Calculated lattice parameter c, lattice parameter b, mean nearest-neighbour distance and band gap are tabulated for 6 crystals of space group P1 that contain chlorine. Calculations were done with r2SCAN in VASP.

```
crystal      c (Å)  b (Å)  mean nearest-neighbour distance (Å)  band gap (eV)
La2B4BrClO8   8.33  6.640                                 1.68           4.55
MgZn3Cl8      7.81  6.466                                 2.28           4.98
Mg3ZnCl8      8.02  6.594                                 2.31           5.61
Rb2Au2ICl5    7.97  7.200                                 2.57           0.64
Rb2Au2I3Cl3   8.32  7.563                                 2.63           0.43
Cs3P2Br4Cl5   9.15  7.563                                 2.63           2.09
```

A larger band gap mostly goes with a smaller lattice parameter b here. Against this trend, the lattice parameter b of Mg3ZnCl8 (6.594 Å) is larger than that of MgZn3Cl8 (6.466 Å), even though the band gap of Mg3ZnCl8 (5.61 eV) is larger than that of MgZn3Cl8 (4.98 eV).